**Longitudinal speed of sound and transverse speed of sound of crystals that contain tin**

Calculated with rigid-ion Morse in LAMMPS: longitudinal speed of sound and transverse speed of sound for 10 crystals that contain tin. Mean atomic mass is not a calculated result. It follows from the formula.

| crystal | longitudinal speed of sound (km/s) | transverse speed of sound (km/s) | mean atomic mass (u) |
|---|---|---|---|
| Mg4SiSnO8 (C2/m) | 7.575 | 3.988 | 27 |
| Zr2TiSnO8 (C222) | 7.579 | 3.813 | 40 |
| SnSiO4 (Fmmm) | 6.625 | 2.523 | 35 |
| Si2GeSnO8 (P-1) | 9.126 | 5.009 | 31 |
| SiGeSn2O8 (P2_1) | 8.261 | 4.623 | 39 |
| Zr2SiSnO8 (Cmm2) | 8.734 | 4.763 | 38 |
| GeSnO4 (Pmmm) | 7.950 | 4.438 | 43 |
| SiGe2SnO8 (P-1) | 8.791 | 4.907 | 35 |
| Ca2TiSnO6 (R3) | 7.271 | 3.926 | 34 |
| SnO2 (Pa-3) | 7.319 | 4.148 | 50 |

Of all entries, Si2GeSnO8 has the highest longitudinal speed of sound, 9.126 km/s, and SnSiO4 the lowest longitudinal speed of sound, 6.625 km/s. A higher transverse speed of sound generally goes with a higher longitudinal speed of sound here, though not in every case. SnO2 and Zr2TiSnO8 go against this: SnO2 has the higher transverse speed of sound (4.148 km/s against 3.813 km/s) but the lower longitudinal speed of sound (7.319 km/s against 7.579 km/s).